## Calculated net spin moments per atom for crystals that contain copper

For 12 crystals that contain copper I calculated the net spin moments per atom with SCAN, using VASP. The results are in the table. All structures had been relaxed with PBE first, and the calculations here were done on those. The mean atomic mass was not a result of the calculations but followed from the formula.

| crystal | net moment per atom (μB) | mean atomic mass (u) |
|---|---|---|
| CoNiCu2 (P4mm) | 0.609 | 61.2 |
| CaCu3Ru4O12 (Im-3) | 0.063 | 41.3 |
| CoCu2Pt (P4mm) | 0.517 | 95.3 |
| NiCu (R-3m) | 0.329 | 61.1 |
| Mn6CuPt5 (Pmmm) | 2.244 | 114.0 |
| Mn2CoCuGeSn (P-6m2) | 1.341 | 70.6 |
| BaCu2B2O6 (I4/mcm) | 0.182 | 34.7 |
| TiCu4W (F-43m) | 0.456 | 81.0 |
| SrCu2B2O6 (I4/mcm) | 0.182 | 30.2 |
| BaCuB2O5 (C2) | 0.111 | 33.6 |
| CaCu3Os4O12 (Im-3) | 0.376 | 59.2 |
| MnCu7Bi4 (Amm2) | 0.311 | 111.3 |

In terms of net spin moment per atom, Mn6CuPt5 was at the top with 2.244 μB and CaCu3Ru4O12 at the bottom with 0.063 μB. There was a general tendency for a larger net spin moment per atom to go with a higher mean atomic mass. This did not hold for CoNiCu2 compared with MnCu7Bi4. With a larger net spin moment per atom of 0.609 μB against 0.311 μB, CoNiCu2 still had a lower mean atomic mass, 61.2 u against 111.3 u.